Listed below are 12 crystals that contain rhodium together with their density, shear modulus, Debye temperature and Grüneisen parameter. Each value comes from a calculation with PBEsol in Quantum ESPRESSO.

```
crystal              density (g/cm³)  shear modulus (GPa)  elastic Debye temperature (K)  Grüneisen parameter at 300 K
Al3RhRu2 (P-3m1)               8.136                  122                          543.9                          1.81
BeRh (CsCl type)               8.892                  114                          544.8                          1.80
Al4Rh3Ir (Im-3m)               9.577                  104                          463.0                          1.97
Rh2P (antifluorite)            9.530                   96                          442.9                          2.02
ScRh3 (Cu3Au type)            10.117                   94                          416.1                          2.14
LaRh2Si2 (I4/mmm)              7.768                   86                          426.6                          1.58
ScAlRh2 (P4/mmm)               7.928                   85                          444.9                          1.84
AlRh (NiAs type)               7.825                   75                          431.6                          1.97
LiAl2Rh (Heusler)              5.087                   64                          496.7                          1.66
LiIn2Rh (Heusler)              8.529                   43                          292.6                          2.01
RhTe (NiAs type)               9.767                   40                          252.0                          2.34
Au3Rh (Cu3Au type)            17.934                   33                          182.7                          2.75
```

The shear modulus ranges from 33 GPa for Au3Rh to 122 GPa for Al3RhRu2. In most cases, a higher Debye temperature goes together with a higher shear modulus. Compare LiAl2Rh and ScRh3: the Debye temperature is higher for LiAl2Rh (496.7 K as opposed to 416.1 K), yet the shear modulus of LiAl2Rh is lower, at 64 GPa against 94 GPa.